## Computed mean nearest-neighbour distance, density and density of states near the Fermi level for crystals with the antifluorite structure

The mean nearest-neighbour distance, density and density of states near the Fermi level of 16 crystals with the antifluorite structure were computed with LDA. CP2K was used for all runs, and the table shows the results.

\begin{tabular}{lrrr}
\hline
crystal & mean nearest-neighbour distance (Å) & density (g/cm³) & DOS within 0.2 eV of the Fermi level (states/eV per atom) \\
\hline
Hg2Ge & 2.8176 & 11.423 & 0.35 \\
Hg2Sn & 2.9503 & 10.918 & 0.34 \\
Ag2Sn & 2.7499 & 8.673 & 0.37 \\
In2Cu & 2.6873 & 8.147 & 0.33 \\
Cu2C & 2.1147 & 7.933 & 0.47 \\
Cu2O & 2.1761 & 7.488 & 1.32 \\
Sn2C & 2.6874 & 6.931 & 0.29 \\
Zn2Ge & 2.5417 & 6.679 & 0.20 \\
Al2Mo & 2.5786 & 4.715 & 1.22 \\
Al2Co & 2.4004 & 4.402 & 0.60 \\
Al2Cu & 2.4575 & 4.270 & 0.27 \\
Mg2Sn & 2.9027 & 3.689 & 0.10 \\
Mg2Cd & 2.8721 & 3.665 & 0.46 \\
Mg2Sb & 2.9985 & 3.408 & 0.65 \\
Mg2Ni & 2.6152 & 3.235 & 0.38 \\
Mg2Zn & 2.7537 & 2.944 & 0.46 \\
\hline
\end{tabular}

The mean nearest-neighbour distance ranges from 2.1147 Å for Cu2C to 2.9985 Å for Mg2Sb. Here the density of states near the Fermi level and the mean nearest-neighbour distance seem unrelated. Neither tracks the other in a clear way.

Volumes from LDA are usually slightly smaller than measured ones. As a result, densities come out slightly too high.